# Calculated values of mean nearest-neighbour distance and density for crystals that contain boron

In the table that follows, 13 crystals that contain boron are listed together with their mean nearest-neighbour distance and density. These values were not measured but calculated, with HSE06 in VASP 6.6.1.

| crystal | structure | mean nearest-neighbour distance (Å) | density (g/cm³) |
|---|---|---|---|
| InB4Sb4P | I-4 | 2.1923 | 6.0 |
| B2SbAs | P-4m2 | 2.1565 | 5.8 |
| B2SbAs | P3m1 | 2.1188 | 5.8 |
| CuBSeS | P-4 | 2.0791 | 5.0 |
| CuBSeS | I2_12_12_1 | 2.0680 | 5.0 |
| MgB2 | P6/mmm | 2.0112 | 2.7 |
| AlB2 | P6/mmm | 1.9454 | 3.2 |
| Al3B3SbP2N3 | P31m | 1.7938 | 3.8 |
| B4AsN3 | P-43m | 1.6843 | 4.4 |
| Ga2B3N5 | Cm | 1.6340 | 5.2 |
| ScB3N4 | Amm2 | 1.5825 | 3.4 |
| BN | zinc blende | 1.5579 | 3.5 |
| Na4InBH8Cl2O8 | P-4m2 | 1.3791 | 2.5 |

- The highest density in the table was that of InB4Sb4P, 6.0 g/cm³, and the lowest was that of Na4InBH8Cl2O8, 2.5 g/cm³.
- Crystals with a larger mean nearest-neighbour distance tended to have a higher density as well.
- One exception was MgB2: its mean nearest-neighbour distance was larger than that of Ga2B3N5 (2.0112 Å against 1.6340 Å), yet its density, 2.7 g/cm³, was lower than the 5.2 g/cm³ of Ga2B3N5.
- A further exception was AlB2. Its mean nearest-neighbour distance (1.9454 Å) was larger than that of B4AsN3 (1.6843 Å), yet its density (3.2 g/cm³) was lower than the 4.4 g/cm³ found for B4AsN3.
- The mean density was 5.3 g/cm³ for the 4 crystals that contain antimony and 3.9 g/cm³ for the others.